Table of minimum optical phonon frequency and shear modulus for crystals that contain antimony

Here we look at 9 crystals that contain antimony. Their minimum optical phonon frequency and shear modulus were calculated in UPET with PET-OMat-S, and the table below shows the results.

| crystal | structure | min. optical phonon at Γ (cm⁻¹) | shear modulus (GPa) |
|---|---|---|---|
| AlGaSbP | Pmm2 | 75.3 | 35.6 |
| AlGaSbAs | Pmm2 | 68.5 | 32.8 |
| Ba2AlSb | Amm2 | 66.9 | 15.3 |
| MgSnSbP | I2_12_12_1 | 63.2 | 20.3 |
| YMn2Sb2 | P-3m1 | 61.5 | 9.1 |
| LiMgSb | P4/nmm | 47.7 | 17.0 |
| GaIn2Sb2As | I-4m2 | 43.4 | 22.1 |
| GaIn4Sb4As | R-3m | 24.4 | 14.3 |
| Ni2SbAs | Cm | 23.2 | 39.6 |

As for the minimum optical phonon frequency, the two ends of the range are marked by AlGaSbP with 75.3 cm⁻¹ and by Ni2SbAs with 23.2 cm⁻¹. A plot of the shear modulus against the minimum optical phonon frequency would show the points scattered without a clear trend. Grouping the crystals gives the following means for the minimum optical phonon frequency: 70.2 cm⁻¹ for the 3 that contain aluminium, and 43.9 cm⁻¹ for the remainder.